### Ionisation energy and band gap of films with (010) faces: Calculated Values

This table covers 9 films with (010) faces. Their ionisation energy and band gap come from r2SCAN calculations run in VASP. Before these calculations, all structures had been relaxed with PBEsol.

\begin{tabular}{lrrrr}
\hline
crystal & crystal structure & film & ionisation energy (eV) & band gap (eV) \\
\hline
CaMgSi(010) & Pnma & 8.8 Å & 3.371 & 0.470 \\
Ge5Te4S(010) & Cm & 6.1 Å & 4.837 & 0.582 \\
Al5InN6(010) & C2/m & 8.9 Å & 4.600 & 0.591 \\
CdHg2Te3(010) & Imm2 & 20.8 Å & 5.211 & 0.645 \\
Si2Sn(010) & Imm2 & 18.4 Å, H-capped & 4.553 & 0.676 \\
InAlN2(010) & Pna2\_1 & 13.3 Å & 5.767 & 1.738 \\
Al3InN4(010) & Cm & 8.0 Å & 5.621 & 2.045 \\
MgZn3O4(010) & Cm & 6.5 Å & 6.121 & 2.273 \\
LaCO(010) & C2/m & 4.0 Å & 5.137 & 3.963 \\
\hline
\end{tabular}

In most pairs, the crystal with the larger band gap also has the higher ionisation energy. LaCO(010) and InAlN2(010) run against this tendency: LaCO(010) has the larger band gap (3.963 eV against 1.738 eV), yet its ionisation energy is lower, 5.137 eV against 5.767 eV. MgZn3O4(010) has the highest ionisation energy, 6.121 eV, while CaMgSi(010) has the lowest, 3.371 eV.